This table covers 11 silicon vacancies in crystals that contain carbon. The columns give defect formation energy and maximum shift of a host atom, calculated with PET-OMat-S in UPET 0.3.1.

```
crystal   crystal structure                                       defect  defect formation energy (eV)  max. shift of a host atom (Å)
HfSiC2                 P3m1   Si vacancy (site 2 of 3), cell of 35 atoms                         6.118                            0.5
WMoSiC                 P3m1                 Si vacancy, cell of 35 atoms                         1.685                            0.1
Zr2SiC               Pmc2_1                 Si vacancy, cell of 31 atoms                         0.868                            0.2
Si7Sn2C                  Cm   Si vacancy (site 1 of 7), cell of 29 atoms                         1.599                            2.4
Si3Ge3C2               P3m1   Si vacancy (site 1 of 3), cell of 31 atoms                         2.223                            0.4
Si6GeC5                  Cm   Si vacancy (site 2 of 6), cell of 35 atoms                         5.130                            0.3
Si3Sn2C5                R3m   Si vacancy (site 3 of 3), cell of 29 atoms                         6.519                            0.5
Si2GeC                 P3m1   Si vacancy (site 1 of 6), cell of 35 atoms                        −1.551                            0.5
Si13C3                   Pm  Si vacancy (site 4 of 13), cell of 31 atoms                         1.452                            0.5
Si5PbC6                  Cm   Si vacancy (site 4 of 5), cell of 23 atoms                         5.636                            1.1
MoSi2C3                P3m1   Si vacancy (site 2 of 2), cell of 23 atoms                         4.919                            0.2
```

Here the defect formation energy says little about the maximum shift of a host atom. No clear trend is seen. The Si vacancy in Si7Sn2C has the largest maximum shift of a host atom in the table, 2.4 Å. The smallest maximum shift of a host atom belongs to the Si vacancy in WMoSiC, with 0.1 Å. The defects carry no charge. Their energies assume atoms are exchanged with the pure elements.